This table gives calculated values, not measured ones: the band gap and mean nearest-neighbour distance of 21 crystals of space group Cm, obtained with vdW-DF-C09 in SIESTA. The mean atomic mass in the table follows from the formula and is not a calculated result.

| crystal | band gap (eV) | mean atomic mass (u) | mean nearest-neighbour distance (Å) |
|---|---|---|---|
| V3MoO8 | 0.0 | 31.4 | 1.815 |
| HfAlGaMoO8 | 1.7 | 41.6 | 1.863 |
| LaNb2AlO8 | 2.7 | 40.0 | 1.930 |
| AlGaIn3N5 | 0.4 | 51.1 | 2.000 |
| Al3Ga3P2N4 | 0.0 | 34.0 | 2.009 |
| InB7As3P5 | 0.0 | 35.6 | 2.027 |
| YAl3P3N | 1.1 | 34.6 | 2.188 |
| Al4BP5 | 1.1 | 27.4 | 2.231 |
| Al2In2BP5 | 0.7 | 44.9 | 2.265 |
| AlIn3BP5 | 0.4 | 53.7 | 2.284 |
| SiGe2Sn | 0.0 | 73.0 | 2.482 |
| SiSn | 0.0 | 73.4 | 2.532 |
| AlGaIn2SbAs3 | 0.0 | 84.1 | 2.542 |
| Hg5Se2S3 | 0.0 | 125.7 | 2.587 |
| Hg2SeS | 0.0 | 128.1 | 2.592 |
| Ti2FeTe3Se | 0.0 | 87.6 | 2.606 |
| Hf2TeSe2S | 0.0 | 112.4 | 2.629 |
| GaSb3Te2S4 | 0.3 | 81.8 | 2.643 |
| SnSeS | 0.5 | 76.6 | 2.654 |
| Cd4HgTe5 | 0.5 | 128.8 | 2.799 |
| GeSnBi4Te8 | 0.2 | 146.3 | 3.046 |

Of all entries, GeSnBi4Te8 reaches the largest mean nearest-neighbour distance (3.046 Å), while V3MoO8 shows the smallest (1.815 Å). Ranking the crystals by mean atomic mass and by mean nearest-neighbour distance gives broadly similar orders, with a higher mean atomic mass usually meaning a larger mean nearest-neighbour distance. The tendency does not hold between HfAlGaMoO8 and Al4BP5: the mean atomic mass is 41.6 u for HfAlGaMoO8 and 27.4 u for Al4BP5, but the mean nearest-neighbour distance is 1.863 Å for HfAlGaMoO8 and 2.231 Å for Al4BP5, so HfAlGaMoO8 has the smaller mean nearest-neighbour distance.